### Computed formation energy and band gap for a set of crystals that contain lead

Each row of the table is one of 10 crystals that contain lead, with its formation energy and band gap as obtained from HSE06 calculations in the unnamed code.

```
crystal             formation energy (eV/atom)  band gap (eV)
MgCdPb2N4 (I-4)                          0.450            0.3
CoSnPb (Ima2)                            0.374            0.0
InFe2Pb (Imm2)                           0.107            0.0
FeCo2Pb (Heusler)                        0.103            0.0
Cu2HgPbTe4 (I-42m)                      -0.214            0.0
PtPb2 (fluorite)                        -0.272            0.0
SnPb3Se4 (C2/m)                         -0.552            0.5
CdPbS2 (C2/m)                           -0.589            1.3
SnPb3O6 (R-3)                           -1.075            1.7
Ba3Zr2PbO9 (P-3m1)                      -2.847            4.6
```

- Of the crystals in the table, MgCdPb2N4 has the highest formation energy, at 0.450 eV/atom, and Ba3Zr2PbO9 has the lowest, at -2.847 eV/atom.
- Across most of the table, the crystals with a higher formation energy are the ones with a smaller band gap.
- FeCo2Pb and MgCdPb2N4 are one counterexample. The formation energy of MgCdPb2N4 (0.450 eV/atom) is higher than that of FeCo2Pb (0.103 eV/atom), but the band gap of MgCdPb2N4 (0.3 eV) is larger than that of FeCo2Pb (0.0 eV).

Whether each of these crystals can be made is not something these calculations show, and some exist only on paper.